### Mean nearest-neighbour distance and density of states near the Fermi level of crystals of two elements

Using VASP with r2SCAN, I obtained mean nearest-neighbour distance and density of states near the Fermi level for 14 crystals of two elements. These are listed in the table.

```
crystal            mean nearest-neighbour distance (Å)  DOS within 0.2 eV of the Fermi level (states/eV per atom)
MgCu2 (I4/mmm)                                  2.5511                                                      0.319
Al2Ru (Cmcm)                                    2.5682                                                      0.325
Mo3B2 (P4/mbm)                                  2.1936                                                      0.466
TiSi (R-3m)                                     2.6968                                                      0.750
Nb2W5 (C2/m)                                    2.7515                                                      0.405
NiAg2 (Immm)                                    2.7058                                                      0.623
ZrGa2 (Cmmm)                                    2.7613                                                      0.319
GePb3 (P-4m2)                                   2.8407                                                      0.238
Ag3W (Cu3Au type)                               2.8859                                                      2.052
ThZn2 (P6/mmm)                                  2.8032                                                      1.017
PdF2 (rutile)                                   2.0350                                                      0.836
Al7Cu (C2/m)                                    2.7451                                                      0.352
YAu3 (Cu3Au type)                               3.0593                                                      0.463
Cr3Sn (Pm-3n)                                   2.4449                                                      0.895
```

- Of all the crystals, YAu3 has the largest mean nearest-neighbour distance, at 3.0593 Å, and PdF2 has the smallest, at 2.0350 Å.
- Within this set, the density of states near the Fermi level does not follow the mean nearest-neighbour distance in any recognizable manner.
- With mean nearest-neighbour distances of 2.8407 Å and 2.8032 Å, GePb3 and ThZn2 are nearly alike in this respect, but not in density of states near the Fermi level, which is 0.238 states/eV per atom and 1.017 states/eV per atom.